Here we turn to 14 crystals that contain titanium. Their band gaps, as listed in the table, come from calculations with r2SCANh performed in VASP 6.6.1. Geometries were taken from an earlier relaxation with PBE. Unlike the other columns, the mean atomic mass requires no calculation, since it is fixed by the formula.

| crystal | structure | band gap (eV) | mean atomic mass (u) |
|---|---|---|---|
| ZrTiSe4 | P2_1 | 0.822 | 75.8 |
| TiSnPb2O6 | P4mm | 2.288 | 67.7 |
| Ti2ZnGeO6 | R3 | 2.418 | 33.0 |
| Hf2TiPb3O9 | P4/mmm | 2.786 | 78.0 |
| Sr2HfTiO6 | P4/mmm | 3.007 | 49.8 |
| TiGeO3 | Amm2 | 3.034 | 33.7 |
| SrTiO3 | I4/mcm | 3.069 | 36.7 |
| SrTiO3 | R3m | 3.311 | 36.7 |
| Li4TiS4 | I-42m | 3.443 | 22.7 |
| Ba2SrTi3O9 | P3m1 | 3.554 | 43.3 |
| ZrTiO4 | P2_1 | 3.819 | 33.8 |
| TiO2 | C2/m | 3.994 | 26.6 |
| MgTiO3 | R-3 | 4.872 | 24.0 |
| TiSiO4 | P2 | 5.206 | 23.3 |

Of the crystals listed, TiSiO4 has the largest band gap, at 5.206 eV, and ZrTiSe4 the smallest, at 0.822 eV. The table shows a general tendency for the mean atomic mass to decrease with increasing band gap, even if individual crystals depart from it. Counter to this trend, the band gap of Ba2SrTi3O9 (3.554 eV) is larger than that of Ti2ZnGeO6 (2.418 eV), and yet the mean atomic mass of Ba2SrTi3O9 (43.3 u) is higher than that of Ti2ZnGeO6 (33.0 u).